### Ionisation energy, surface energy and electron affinity of films with (10-10) faces

Calculated with PBE in GPAW, the ionisation energy, surface energy and electron affinity of 9 films with (10-10) faces are listed here.

```
crystal,crystal structure,film,ionisation energy (eV),surface energy (J/m²),electron affinity (eV)
CdSe(10-10),wurtzite,7.6 Å,5.720,0.236,4.40
InAs(10-10),wurtzite,11.3 Å,4.877,0.392,4.35
Na2BrCl(10-10),R-3m,10.8 Å,5.397,0.399,2.47
CdS(10-10),P6_3mc,10.9 Å,5.769,0.407,4.60
MgZn5O6(10-10),P31m,14.8 Å,6.209,0.908,4.83
MgO(10-10),wurtzite,11.5 Å,5.406,1.287,2.58
BP(10-10),wurtzite,13.9 Å,4.962,1.473,4.46
NbGaC2(10-10),P6_3mc,5.9 Å,3.572,1.556,3.34
AlGa5N6(10-10),P31m,14.4 Å,5.948,1.896,3.99
```

Knowing the electron affinity of a crystal here says little about its surface energy. CdSe(10-10) and BP(10-10) match in electron affinity (4.40 eV against 4.46 eV) but not in surface energy (0.236 J/m² against 1.473 J/m²). At the ends of the surface energy range stand CdSe(10-10), with 0.236 J/m², and AlGa5N6(10-10), with 1.896 J/m².